## Sheets that contain sulfur: electron affinity, ionisation energy and band gap

For 8 sheets that contain sulfur we ran SCAN calculations in GPAW 26.7.0. The table shows the resulting electron affinity, ionisation energy and band gap. The crystal structures had been relaxed with PBEsol before these calculations.

```
crystal      electron affinity (eV)  ionisation energy (eV)  band gap (eV)
Sc2Sb2Te3S3                   4.201                    5.23          1.026
GaIn2S3                       4.075                    6.62          2.549
HfTiSe2S2                     5.715                    6.63          0.913
ZrHfS4                        5.270                    6.69          1.418
InS                           4.396                    6.69          2.292
TiSn2S6                       5.820                    6.71          0.891
ZrSnS4                        6.287                    6.88          0.596
SnSO4                         3.574                    8.34          4.765
```

Knowing the ionisation energy of one of these crystals tells you little about its electron affinity.